# Tabulated ionisation energy, electron affinity and minimum direct gap of films that contain silicon

For 11 films that contain silicon, the ionisation energy, electron affinity and minimum direct gap were calculated with HSE06@PBE in GPAW 26.7.0. The results are given in the following table. The calculations were performed on structures that had been relaxed beforehand with PBEsol.

```
crystal          crystal structure                    film  ionisation energy (eV)  electron affinity (eV)  minimum direct gap (eV)
SrSiN2(010)                 P2_1/c                   3.6 Å                     4.0                     1.5                     2.57
Al2SiO5(001)                  Cmcm                   4.5 Å                     6.6                     2.1                     4.62
GeSiC2(11-20)                  R3m         9.5 Å, H-capped                     5.4                     2.3                     3.06
MgSiN2(110)                  I-42d                   9.8 Å                     6.3                     2.3                     4.14
ZrSiN2F2(010)                    –   7 Å, F at the surface                     6.7                     2.7                     4.07
SiSn(110)              zinc blende         8.5 Å, H-capped                     4.9                     3.1                     1.76
Si2Ge(11-20)                 P-3m1         7.8 Å, H-capped                     5.0                     3.2                     1.83
Si3GeSn2(100)                 Imm2         6.2 Å, H-capped                     5.0                     3.3                     1.67
Si2Ge3Sn(010)                 Imm2        12.1 Å, H-capped                     4.5                     3.3                     1.17
SiGe3(10-10)                P6_3mc        10.3 Å, H-capped                     4.7                     3.3                     1.43
Si5Se2O8(10-10)                  –  7 Å, Se at the surface                     6.8                     4.3                     2.56
```

Of the crystals in the table, Si5Se2O8(10-10) has the largest electron affinity, at 4.3 eV, and SrSiN2(010) has the smallest, at 1.5 eV. The electron affinity tends to decrease as the minimum direct gap increases. Crystals whose minimum direct gap is larger mostly show a smaller electron affinity. The tendency is not followed by MgSiN2(110) and SrSiN2(010). Here MgSiN2(110) has the larger minimum direct gap, 4.14 eV compared with 2.57 eV, while its electron affinity of 2.3 eV is larger than the value of 1.5 eV for SrSiN2(010).